Table of maximum zone-centre phonon frequency without LO shift and minimum optical phonon frequency for a set of crystals that contain indium

Using UPET 0.3.1 with PET-OMAD-S, we computed the maximum zone-centre phonon frequency without LO shift and minimum optical phonon frequency for a set of 17 crystals that contain indium, listed in the table that follows. Mean atomic masses are included for reference. They come from the formulas, not from the calculations.

| crystal | structure | max. phonon at Γ, no LO shift (cm⁻¹) | min. optical phonon at Γ (cm⁻¹) | mean atomic mass (u) |
|---|---|---|---|---|
| InB2PN2 | Imm2 | 1216 | 41 | 33 |
| Sc3GaInN5 | Imm2 | 639 | 53 | 39 |
| Al6In | C2/m | 299 | 55 | 40 |
| Ga2InP3 | Cc | 365 | 59 | 58 |
| Ti3InGe | Pm-3m | 477 | -91 | 66 |
| AlIn2SbN2 | P3m1 | 540 | 26 | 68 |
| AlInSbN | P3m1 | 656 | 54 | 69 |
| HfIn3N4 | Pm-3m | 476 | 90 | 72 |
| Zn4InAs3 | P4/mmm | 214 | 12 | 75 |
| Ga5In2As7 | R3m | 262 | 28 | 79 |
| LiIn2 | CdI2 type | 311 | 45 | 79 |
| InBiS2 | P3m1 | 308 | 31 | 97 |
| In2Cu | I4/mcm | 166 | 69 | 98 |
| Ga2In4Sb5P | P3m1 | 319 | 23 | 103 |
| AlGa2In3Sb6 | Cm | 299 | 31 | 103 |
| In4Cu3Au | P2/m | 243 | 34 | 106 |
| In2Sn | antifluorite | 106 | 86 | 116 |

Among these crystals, InB2PN2 has the highest maximum zone-centre phonon frequency without LO shift, at 1216 cm⁻¹, while In2Sn has the lowest maximum zone-centre phonon frequency without LO shift, at 106 cm⁻¹. As a rule, though not without exceptions, a crystal with a higher maximum zone-centre phonon frequency without LO shift in this table has a lower mean atomic mass. An exception to this trend shows up with Ga2In4Sb5P and Zn4InAs3. Although Ga2In4Sb5P has the higher maximum zone-centre phonon frequency without LO shift of the two (319 cm⁻¹ against 214 cm⁻¹), its mean atomic mass is higher, at 103 u against 75 u. The same happens with HfIn3N4 and Al6In. Although HfIn3N4 has the higher maximum zone-centre phonon frequency without LO shift of the two (476 cm⁻¹ versus 299 cm⁻¹), its mean atomic mass is higher, with 72 u for HfIn3N4 against 40 u for Al6In. Averaged over the 5 crystals that contain nitrogen, the maximum zone-centre phonon frequency without LO shift is 705 cm⁻¹. For the others it is 281 cm⁻¹.

If a phonon frequency in this table is negative, read it as imaginary. In that case the structure is not stable as it stands.